This table collects calculated electron affinity, ionisation energy and band gap for 7 sheets that contain indium, obtained with r2SCAN as implemented in VASP 6.6.1. All calculations use structures relaxed beforehand with PBE.

```
crystal       electron affinity (eV)  ionisation energy (eV)  band gap (eV)
LiInCl4                        4.388                   8.431           4.04
In3Se2S                        4.450                   6.334           1.88
Ga3In3Te2Se4                   4.184                   5.936           1.75
InGeBiSe4                      4.975                   5.910           0.94
InBiTe2Se                      4.946                   5.601           0.66
In2TlI3                        2.500                   5.101           2.60
InI                            2.613                   5.087           2.47
```

Where the electron affinity is larger, the band gap is in most cases smaller. Compared with InI, LiInCl4 has the larger electron affinity (4.388 eV against 2.613 eV), but its band gap, 4.04 eV, is larger than the 2.47 eV of InI. For band gap, the extremes are LiInCl4 with 4.04 eV and InBiTe2Se with 0.66 eV.